Computed electron affinity and ionisation energy for films with (001) faces

The table lists the calculated electron affinity and ionisation energy of 12 films with (001) faces, obtained with PBE in GPAW. Prior to these calculations, the structures were relaxed with r2SCAN.

| crystal | crystal structure | film | electron affinity (eV) | ionisation energy (eV) |
|---|---|---|---|---|
| MgF2(001) | Pa-3 | 4.9 Å | 2.4 | 8.3 |
| NaIO4(001) | I4_1/a | 14.7 Å | 5.8 | 8.2 |
| TaNO(001) | P2_1/c | 7.7 Å | 5.0 | 6.9 |
| ZnS(001) | P4_2/mnm | 3.8 Å | 3.0 | 6.4 |
| CsI3(001) | Pnma | 15.1 Å | 4.0 | 6.0 |
| AuTeI(001) | P2_1/c | 14.3 Å | 4.8 | 5.6 |
| MgS(001) | rock salt | 10.4 Å | 2.6 | 5.6 |
| InCl(001) | Cmcm | 9.0 Å | 3.3 | 5.2 |
| IrSi(001) | P2_13 | 4.7 Å | 4.7 | 4.8 |
| InAs(001) | Pa-3 | 11.1 Å | 4.4 | 4.7 |
| SnSe(001) | rock salt | 12.0 Å | 3.4 | 4.1 |
| In3Ru(001) | P4_2/mnm | 3.6 Å | 4.0 | 4.0 |

Across the table, the electron affinity gives no clear indication of the ionisation energy. For the 3 crystals that contain iodine, the mean electron affinity is 4.9 eV, compared with 3.6 eV for the rest.